For 8 point defects in crystals that contain oxygen the defect formation energy, outward shift of the neighbours and maximum shift of a host atom were computed with PET-OMat-S, using UPET, and the results are listed below.

```
crystal     crystal structure                                             defect  defect formation energy (eV)  mean outward shift of neighbours (Å)  max. shift of a host atom (Å)
HfSnO4                   Cmmm                       Hf vacancy, cell of 23 atoms                         16.99                                 0.155                            0.2
SrTiO3       cubic perovskite                       Sr vacancy, cell of 39 atoms                          8.01                                 0.072                            0.1
Hf2SiGeO8                 I-4         Hf vacancy (site 1 of 2), cell of 23 atoms                         16.38                                 0.204                            0.5
Ba3CaRu2O9           P6_3/mmc         Ba vacancy (site 1 of 2), cell of 29 atoms                          6.24                                 0.042                            0.3
AlGaO3                     Cm         Ga vacancy (6-fold site), cell of 29 atoms                          9.13                                 0.161                            0.3
Cu7AgO4                  C2/m         Cu vacancy (site 4 of 4), cell of 35 atoms                          0.57                                -0.095                            0.1
ZrHf3O8                 P-4m2  Zr-on-Hf antisite (site 1 of 2), cell of 48 atoms                          0.27                                 0.016                            0.0
ScGa3O6                    R3                Ga-on-Sc antisite, cell of 40 atoms                          4.17                                -0.067                            0.1
```

Of all the entries, the Hf vacancy in Hf2SiGeO8 comes out with the largest maximum shift of a host atom (0.5 Å) and the Zr-on-Hf antisite in ZrHf3O8 with the smallest (0.0 Å). On the whole, the maximum shift of a host atom rises along with the outward shift of the neighbours: where the outward shift of the neighbours is larger, the maximum shift of a host atom is usually larger too. The Zr-on-Hf antisite in ZrHf3O8 goes against this. Its outward shift of the neighbours is larger than that of the Cu vacancy in Cu7AgO4 (0.016 Å against -0.095 Å), yet its maximum shift of a host atom is smaller (0.0 Å against 0.1 Å).